Calculated gap between filled and empty levels and maximum atomic spin moment of point defects in crystals that contain oxygen

For 9 point defects in crystals that contain oxygen, the gap between filled and empty levels and maximum atomic spin moment were calculated with B3LYP using the unnamed plane-wave code, and the results are gathered in the following table. The crystal structures used in these calculations had previously been relaxed with PBEsol.

```
crystal     crystal structure                                          defect  gap between filled and empty levels (eV)  max. spin moment of an atom (μB)
MgZn3O4                 P-4m2                       P-doped, cell of 32 atoms                                     0.000                              0.29
PbTiO3                   P4mm  4.17% P, +2% biaxial strain in the (001) plane                                     1.174                              0.30
LaYTa2O8                   C2                      Mo-doped, cell of 48 atoms                                     2.478                              0.46
ScAlGa2O6                  R3                    Al vacancy, cell of 39 atoms                                     1.753                              0.49
WMoO6                  P4/nmm                       N-doped, cell of 32 atoms                                     0.000                              0.61
ZrTi3O8                    P2                       N-doped, cell of 24 atoms                                     2.603                              0.62
K2TaSbO6                Fm-3m         far pair of N dopants, cell of 40 atoms                                     2.083                              0.64
Fe2TeSO8F2                 C2                      Mg-doped, cell of 28 atoms                                     1.840                              3.98
MnSeO4                   Cmcm             Mn-on-Se antisite, cell of 36 atoms                                     0.715                              3.99
```

No clear relation between the maximum atomic spin moment and the gap between filled and empty levels emerges from these results.